The density and mean nearest-neighbour distance of crystals of space group Pmc2_1

For 15 crystals of space group Pmc2_1, the table gives the density and mean nearest-neighbour distance as r2SCAN calculations in VASP yield them. The mean atomic mass in the table follows from the formula and not from the calculations.

| crystal | density (g/cm³) | mean atomic mass (u) | mean nearest-neighbour distance (Å) |
|---|---|---|---|
| VWGe4 | 9.43 | 87.6 | 2.570 |
| YTaGe2 | 9.08 | 103.8 | 2.690 |
| MnFeH2O4 | 4.35 | 22.1 | 1.396 |
| Zn2TeSe | 5.48 | 84.3 | 2.506 |
| GaInAsP | 4.99 | 72.6 | 2.435 |
| HgSnH2O4 | 7.21 | 48.2 | 1.439 |
| In2AsP | 5.14 | 83.9 | 2.579 |
| ScNbP2 | 5.17 | 50.0 | 2.547 |
| HfPtSi2 | 10.80 | 107.4 | 2.545 |
| ZrHfMo2Si2 | 8.61 | 86.3 | 2.588 |
| ZrPt2Si3 | 9.61 | 94.3 | 2.448 |
| ScTaGa2Pt2 | 12.75 | 125.9 | 2.591 |
| HfSiC2 | 7.56 | 57.6 | 1.946 |
| Pt2MoSi3 | 10.71 | 95.1 | 2.436 |
| MgZnO2 | 4.27 | 30.4 | 1.964 |

As a rule, the crystals with the larger mean nearest-neighbour distance also show the higher mean atomic mass. Compare In2AsP with Pt2MoSi3: the mean nearest-neighbour distance of In2AsP, 2.579 Å, exceeds that of Pt2MoSi3, 2.436 Å, yet the mean atomic mass of In2AsP, 83.9 u, is lower than the 95.1 u of Pt2MoSi3. MnFeH2O4 has the smallest mean nearest-neighbour distance of the set and YTaGe2 the largest, with 1.396 Å and 2.690 Å.